Crystals of space group Imm2: maximum zone-centre phonon frequency without LO shift, bulk modulus and Young's modulus

Here are 10 crystals of space group Imm2, each with its maximum zone-centre phonon frequency without LO shift, bulk modulus and Young's modulus. The numbers come from calculations with PBEsol, run in the unnamed code.

| crystal | max. phonon at Γ, no LO shift (cm⁻¹) | bulk modulus (GPa) | Young's modulus (GPa) |
|---|---|---|---|
| HfTaWC3 | 665.84 | 327.09 | 530.8 |
| ZrTiVN3 | 594.49 | 283.36 | 381.1 |
| Ga2InN3 | 649.56 | 167.85 | 215.2 |
| Ga5As2P3 | 375.67 | 78.30 | 121.6 |
| Al5As2P3 | 435.52 | 80.77 | 110.0 |
| GaIn2P3 | 361.17 | 71.93 | 96.1 |
| Ga2In3As5 | 249.01 | 60.15 | 80.6 |
| In5As2P3 | 327.58 | 62.04 | 77.3 |
| Ga2SbAsP2 | 375.32 | 50.33 | 66.7 |
| Cd4HgS5 | 290.74 | 61.23 | 47.4 |

As a rule, the maximum zone-centre phonon frequency without LO shift is higher where the bulk modulus is higher. In5As2P3 and Ga2SbAsP2 go against this tendency. In5As2P3 has the higher bulk modulus, 62.04 GPa against 50.33 GPa. Yet its maximum zone-centre phonon frequency without LO shift is lower, 327.58 cm⁻¹ against 375.32 cm⁻¹. A calculation does not prove that a crystal can be made. Some of the crystals here exist only on paper.